The following data cover 14 crystals that contain magnesium. For each crystal they give the band gap, volume per atom and effective hole mass, calculated with LDA in Quantum ESPRESSO.

```json
[
  {"crystal": "MgTe (wurtzite)", "band gap (eV)": 2.431, "volume per atom (Å³)": 32.3, "hole mass (mₑ)": 0.43},
  {"crystal": "Mg2TeSe (Cm)", "band gap (eV)": 1.996, "volume per atom (Å³)": 28.6, "hole mass (mₑ)": 0.52},
  {"crystal": "SrMg2Sb2 (P-3m1)", "band gap (eV)": 0.832, "volume per atom (Å³)": 28.5, "hole mass (mₑ)": 0.23},
  {"crystal": "CaMg2Sb2 (P-3m1)", "band gap (eV)": 0.639, "volume per atom (Å³)": 26.7, "hole mass (mₑ)": 0.21},
  {"crystal": "MgSe (wurtzite)", "band gap (eV)": 2.541, "volume per atom (Å³)": 25.3, "hole mass (mₑ)": 0.47},
  {"crystal": "MgZnSeS (P3m1)", "band gap (eV)": 1.891, "volume per atom (Å³)": 21.7, "hole mass (mₑ)": 0.38},
  {"crystal": "MgZn2S3 (P3m1)", "band gap (eV)": 2.288, "volume per atom (Å³)": 19.6, "hole mass (mₑ)": 0.41},
  {"crystal": "Ba3MgO4 (Pm-3m)", "band gap (eV)": 0.473, "volume per atom (Å³)": 18.5, "hole mass (mₑ)": 0.78},
  {"crystal": "La2MgHfO6 (R-3)", "band gap (eV)": 4.448, "volume per atom (Å³)": 12.5, "hole mass (mₑ)": 1.06},
  {"crystal": "MgTi2PbO6 (I4mm)", "band gap (eV)": 1.934, "volume per atom (Å³)": 12.2, "hole mass (mₑ)": 0.72},
  {"crystal": "CaMg4O5 (Immm)", "band gap (eV)": 4.440, "volume per atom (Å³)": 9.9, "hole mass (mₑ)": 0.82},
  {"crystal": "CaMg3O8 (R-3)", "band gap (eV)": 3.228, "volume per atom (Å³)": 9.8, "hole mass (mₑ)": 1.57},
  {"crystal": "Mg4ZnCdO6 (P2/m)", "band gap (eV)": 2.629, "volume per atom (Å³)": 9.7, "hole mass (mₑ)": 1.04},
  {"crystal": "MgO (rock salt)", "band gap (eV)": 5.038, "volume per atom (Å³)": 9.0, "hole mass (mₑ)": 0.86}
]
```

The data show a tendency for the volume per atom and the effective hole mass to move in opposite directions. A crystal with a larger volume per atom mostly has a smaller effective hole mass. One exception concerns Mg2TeSe and MgZnSeS. Of the two, Mg2TeSe has the larger volume per atom, at 28.6 Å³ compared with 21.7 Å³. Its effective hole mass of 0.52 mₑ is nevertheless larger than the 0.38 mₑ found for MgZnSeS. MgTe likewise breaks the pattern relative to CaMg2Sb2. It has the larger volume per atom of the two, 32.3 Å³ compared with 26.7 Å³. Its effective hole mass is nonetheless larger, 0.43 mₑ compared with 0.21 mₑ.